**Crystals that contain iodine, with band gap and effective electron mass**

Calculated band gap and effective electron mass are tabulated for 7 crystals that contain iodine. Calculations were done with PBE in FLEUR MaX-R8.1. Relaxation of the structures was done earlier, with PBEsol, a different method. The mean atomic mass is given by the chemical formula alone and was not calculated.

| crystal | structure | mean atomic mass (u) | band gap (eV) | electron mass (mₑ) |
|---|---|---|---|---|
| Li4I3Cl | Pm-3m | 55 | 4.256 | 0.4 |
| MgAlSe2I | P2/m | 67 | 1.120 | 0.2 |
| FePI | Pmn2_1 | 71 | 0.347 | 1.6 |
| BaSrIN | R3m | 91 | 1.542 | 0.5 |
| CsRbI2 | P4/mmm | 118 | 3.596 | 0.3 |
| TlSbI4 | Cmmm | 139 | 0.523 | 0.3 |
| TlI | CsCl type | 166 | 1.431 | 0.3 |

Knowing the band gap of a crystal here says little about its mean atomic mass. At 4.256 eV, the band gap of Li4I3Cl is the largest in the table. The smallest is that of FePI, at 0.347 eV. PBE usually gives band gaps smaller than those measured.